# Formation energy and density for crystals that contain arsenic

This table holds formation energy and density of 10 crystals that contain arsenic, all worked out by calculation in VASP 6.6.1 with PBE.

| crystal | structure | formation energy (eV/atom) | density (g/cm³) |
|---|---|---|---|
| In5AsP3N | Cm | -0.099 | 5.1 |
| Al3GaAs2N6 | P3m1 | -0.389 | 4.1 |
| Ba3As4P2I4 | P3m1 | -0.475 | 4.2 |
| BaAs2 | P6/mmm | -0.748 | 5.4 |
| CoCuAs2P2 | P-1 | -0.149 | 5.7 |
| AlIn3As2P2 | Fmm2 | -0.306 | 4.6 |
| Al8As7P | Cm | -0.504 | 3.5 |
| AgAs2 | Pnnm | 0.151 | 6.2 |
| GaIn5As4P2 | Pm | -0.236 | 5.1 |
| AlCo2Ag2As | P3m1 | 0.056 | 7.8 |

The formation energy ranges from -0.748 eV/atom for BaAs2 to 0.151 eV/atom for AgAs2. A higher formation energy tends to go with a higher density, though not in every case. Not every pair follows the tendency. Al3GaAs2N6 has a higher formation energy than BaAs2 (-0.389 eV/atom and -0.748 eV/atom), but its density is lower (4.1 g/cm³ and 5.4 g/cm³).